The following 8 films that contain aluminium were calculated with HSE06@PBE in GPAW, and the table reports their ionisation energy, electron affinity and minimum direct gap. All calculations start from structures relaxed with PBEsol.

```
crystal         crystal structure    film  ionisation energy (eV)  electron affinity (eV)  minimum direct gap (eV)
NaLiAl2O4(010)               C2/m   4.3 Å                    6.26                     2.2                     4.06
Al2O3(001)                   C2/m  21.9 Å                    7.93                     3.2                     4.71
Al2GaAs3(100)               I-4m2   4.0 Å                    5.92                     3.5                     2.54
AlP(11-20)               wurtzite   3.9 Å                    6.49                     3.5                     3.21
Al3GaS6(010)                   Cm   3.6 Å                    6.30                     3.6                     2.71
Al3InAs4(010)                  Cm   8.2 Å                    5.65                     3.9                     2.16
Al2B3P5(010)                   Cm   6.8 Å                    5.89                     4.4                     1.58
AlInAs2(11-20)                R3m   6.2 Å                    5.48                     4.6                     1.10
```

Taken as a whole, the entries with a larger minimum direct gap show a smaller electron affinity in most cases. A case that does not fit is the comparison of Al2O3(001) (minimum direct gap 4.71 eV, electron affinity 3.2 eV) with NaLiAl2O4(010) (minimum direct gap 4.06 eV, electron affinity 2.2 eV), where the larger minimum direct gap is accompanied by a larger electron affinity. The largest electron affinity in the table belongs to AlInAs2(11-20) (4.6 eV), and the smallest to NaLiAl2O4(010) (2.2 eV).